The table lists the defect formation energy, outward shift of the neighbours and maximum shift of a host atom of 11 nitrogen vacancies, calculated with PBEsol in Quantum ESPRESSO.

| crystal | crystal structure | defect | defect formation energy (eV) | mean outward shift of neighbours (Å) | max. shift of a host atom (Å) |
|---|---|---|---|---|---|
| Sc4InN5 | R-3m | N vacancy (site 1 of 3), cell of 29 atoms | 1.98 | 0.044 | 0.1 |
| MgSiN2 | I-42d | N vacancy, cell of 31 atoms | 5.43 | 0.030 | 0.1 |
| YIn2N3 | P-3m1 | N vacancy (next to 6 In), cell of 23 atoms | 1.61 | -0.001 | 0.0 |
| Si2GeN4 | Pm | N vacancy (site 8 of 8), cell of 27 atoms | 4.48 | -0.061 | 0.1 |
| SiGe5N8 | I-4 | N vacancy (next to 3 Ge), cell of 27 atoms | 2.61 | -0.115 | 0.2 |
| Si5GeN8 | Pm | N vacancy (site 5 of 8), cell of 27 atoms | 5.61 | -0.052 | 0.1 |
| GaAlN2 | P-4m2 | N vacancy, cell of 31 atoms | 4.77 | -0.046 | 0.1 |
| Ti2CN | Amm2 | N vacancy (site 3 of 3), cell of 23 atoms | 3.07 | 0.082 | 0.1 |
| ZrNbCN | P4/mmm | N vacancy, cell of 31 atoms | 3.14 | 0.069 | 0.1 |
| AlIn3N4 | P3m1 | N vacancy (site 4 of 4), cell of 31 atoms | 1.51 | -0.075 | 0.1 |
| Ge3N4 | P6_3/m | N vacancy (site 2 of 2), cell of 27 atoms | 2.93 | -0.091 | 0.1 |

In the table, the N vacancy in Si5GeN8 has the highest defect formation energy, at 5.61 eV, and the N vacancy in AlIn3N4 has the lowest defect formation energy, at 1.51 eV. Sorting by the outward shift of the neighbours does not give any clear pattern in the defect formation energy. Mean defect formation energy: 1.70 eV for the 3 crystals that contain indium, 4.00 eV for the rest.